Results for crystals that contain germanium: net spin moment per atom and density of states near the Fermi level

We calculated net spin moment per atom and density of states near the Fermi level for 6 crystals that contain germanium. The method was PBE and the program was CP2K 2026.2. The results are collected in the table below. Keep in mind that the mean atomic mass is fixed by the formula. It is not an outcome of the calculations.

```
crystal              net moment per atom (μB)  DOS within 0.2 eV of the Fermi level (states/eV per atom)  mean atomic mass (u)
Co2SiGe (Pmn2_1)                          0.2                                                      0.438                    55
CoIrSiGe (Pmm2)                           0.2                                                      0.471                    88
Y2TiGe2 (P4/mbm)                          0.3                                                      0.798                    74
Co3RuSi3Ge (R3)                           0.1                                                      0.535                    54
Hf3Co3Si2Ge (P-62m)                       0.1                                                      0.594                    93
Ti3Co3Si2Ge (P-6)                         0.1                                                      0.757                    50
```

We find no clear trend connecting mean atomic mass and density of states near the Fermi level for these crystals. Of all the crystals here, Y2TiGe2 has the highest density of states near the Fermi level, with 0.798 states/eV per atom. The lowest density of states near the Fermi level is found for Co2SiGe, with 0.438 states/eV per atom.